**Fermi velocity, volume per atom and density of crystals that contain tin**

This table covers 12 crystals that contain tin. For each one it gives the Fermi velocity, volume per atom and density. We calculated these with PBE, using GPAW 26.7.0.

| crystal | structure | mean Fermi velocity (×10⁵ m/s) | volume per atom (Å³) | density (g/cm³) |
|---|---|---|---|---|
| ZnSnTe2 | P4/mmm | 7.11 | 26.25 | 6.9 |
| GaSn | I-4m2 | 11.01 | 23.84 | 6.6 |
| In2CuSn | P3m1 | 9.52 | 23.59 | 7.2 |
| LiAgSn2 | P-3m1 | 9.32 | 23.38 | 6.3 |
| AlSnAsSe | P4/mmm | 9.42 | 22.96 | 5.4 |
| In2NiSn | Heusler | 5.80 | 21.93 | 7.7 |
| SiSn2C | Pmm2 | 6.01 | 21.45 | 5.4 |
| TaGeSnC | Pmm2 | 4.64 | 19.96 | 8.0 |
| NiPdSn2 | P-3m1 | 7.08 | 19.04 | 8.8 |
| AgPd2Sn | F-43m | 8.87 | 17.28 | 10.6 |
| Ni2PdSn | F-43m | 5.02 | 14.37 | 9.9 |
| NiSnN2 | P3m1 | 2.99 | 13.08 | 6.5 |

The largest volume per atom belongs to ZnSnTe2, with 26.25 Å³. The smallest volume per atom belongs to NiSnN2, with 13.08 Å³. Crystals with a larger volume per atom mostly have a higher Fermi velocity as well. This is a trend, not a strict rule. The trend does not hold for In2NiSn and AgPd2Sn. In2NiSn has a volume per atom of 21.93 Å³ and AgPd2Sn one of 17.28 Å³. Still, the Fermi velocity of In2NiSn is lower: 5.80 ×10⁵ m/s against 8.87 ×10⁵ m/s. 4 crystals in the table contain nickel. Their mean volume per atom is 17.11 Å³. The other crystals have a mean volume per atom of 22.34 Å³.